Results on minimum optical phonon frequency, elastic constant C11 and formation energy for crystals that contain aluminium

Calculations with SevenNet-0 in SevenNet 0.13.0 have now been completed for 11 crystals that contain aluminium, and the table presents the resulting minimum optical phonon frequency, elastic constant C11 and formation energy.

| crystal | structure | min. optical phonon at Γ (cm⁻¹) | C11 (GPa) | formation energy (eV/atom) |
|---|---|---|---|---|
| AlCuAg | half-Heusler | 157.2 | 105.9 | 0.05 |
| YAlN2 | P3m1 | 152.6 | 162.2 | -1.25 |
| AlNiCu2 | F-43m | 144.9 | 144.2 | -0.29 |
| Al2CoCuRu2 | P4/mmm | 104.8 | 235.3 | -0.29 |
| Al3NiAg | P3m1 | 104.6 | 151.5 | -0.32 |
| V2AlCu | P3m1 | 54.3 | 180.8 | -0.04 |
| Al4Sb3As | R3m | 42.9 | 79.8 | -0.24 |
| AlGa2Sb2As | I-4m2 | 32.9 | 46.8 | 0.03 |
| AlGa2In2As5 | R3m | 30.7 | 82.8 | -0.31 |
| Al2GaBSb4 | P3m1 | 27.3 | 61.4 | 0.09 |
| ZrAl2PbO6 | P4/mmm | -226.1 | 311.4 | -2.52 |

The highest minimum optical phonon frequency in the table belongs to AlCuAg (157.2 cm⁻¹), the lowest to ZrAl2PbO6 (-226.1 cm⁻¹). Within this set of crystals, the minimum optical phonon frequency gives no reliable indication of the elastic constant C11. Taking separately the 4 crystals that contain copper, one obtains a mean minimum optical phonon frequency of 115.3 cm⁻¹. The other crystals give a mean of 23.6 cm⁻¹. As is customary, imaginary phonon frequencies are reported in the table as negative numbers. Their occurrence indicates that this form of the structure is not stable.